**Results for copper-doped crystals: change in volume per atom and distance to the site's neighbours**

The table lists the change in volume per atom and distance to the site's neighbours of 11 copper-doped crystals, as calculated with EAM in LAMMPS.

```
crystal   crystal structure                                                               defect  change in volume (%)  mean distance to neighbours (Å)
TaCo2           cubic Laves                                           Cu-doped, cell of 24 atoms                   0.1                             2.40
FeCo              CsCl type                                           Cu-doped, cell of 32 atoms                   0.4                             2.47
Fe                      bcc                                           Cu-doped, cell of 32 atoms                   0.2                             2.50
Co                      fcc                                           Cu-doped, cell of 27 atoms                   0.2                             2.52
Ni3Pt            Cu3Au type                                           Cu-doped, cell of 32 atoms                   0.1                             2.54
PdPt                   R-3m                                           Cu-doped, cell of 32 atoms                  -0.8                             2.72
Au2Pb                  Imma  Cu-doped, +2.4% biaxial strain in the (110) plane, cell of 36 atoms                  -0.5                             2.78
Ag3Pt            Cu3Au type                                           Cu-doped, cell of 32 atoms                   0.0                             2.81
Al6Ag                  C2/m                                           Cu-doped, cell of 28 atoms                  -1.0                             2.82
Ta2Al5Ag             P4/mmm                                           Cu-doped, cell of 32 atoms                   0.1                             2.82
Ag                      fcc                                           Cu-doped, cell of 27 atoms                  -0.9                             2.85
```

Where the change in volume per atom is larger, the distance to the site's neighbours is usually smaller. An exception is seen for Cu-doped Ta2Al5Ag and Cu-doped PdPt: Cu-doped Ta2Al5Ag has the larger change in volume per atom of the two (0.1 % against -0.8 %), yet its distance to the site's neighbours is larger (2.82 Å against 2.72 Å). Against the tendency as well, a distance to the site's neighbours of 2.52 Å is computed for Cu-doped Co, which is larger than the 2.40 Å of Cu-doped TaCo2, although the change in volume per atom of Cu-doped Co (0.2 %) is larger than that of Cu-doped TaCo2 (0.1 %).